This table collects calculated shear modulus and mean nearest-neighbour distance for 10 crystals of space group Cm. The calculations were carried out in tblite with GFN1-xTB.

\begin{tabular}{lrr}
\hline
crystal & shear modulus (GPa) & mean nearest-neighbour distance (Å) \\
\hline
Al3Ga3SbAs3P2 & 29 & 2.423 \\
Al7AsP6 & 37 & 2.395 \\
Si8Ge3Sn & 36 & 2.430 \\
Al8GaInP10 & 35 & 2.409 \\
GaB3P2N2 & 80 & 1.769 \\
Si2Ge2Sn & 32 & 2.463 \\
Ga4SbAs5 & 27 & 2.493 \\
Al3Ga2InAs5P & 26 & 2.421 \\
Al6GaInAs2P6 & 33 & 2.405 \\
In4AsP3 & 22 & 2.586 \\
\hline
\end{tabular}

There is a general tendency for the shear modulus to be lower where the mean nearest-neighbour distance is larger. One exception concerns Si2Ge2Sn and Al3Ga2InAs5P. The mean nearest-neighbour distance is larger for Si2Ge2Sn (2.463 Å) than for Al3Ga2InAs5P (2.421 Å), while the shear modulus of Si2Ge2Sn, at 32 GPa, is higher than that of Al3Ga2InAs5P, at 26 GPa. Likewise, Si8Ge3Sn has a larger mean nearest-neighbour distance than Al6GaInAs2P6 (2.430 Å and 2.405 Å respectively), but the shear modulus of Si8Ge3Sn is higher, with 36 GPa against 33 GPa. Averaged over the 6 crystals that contain arsenic, the shear modulus is 29 GPa, compared with 46 GPa for the rest.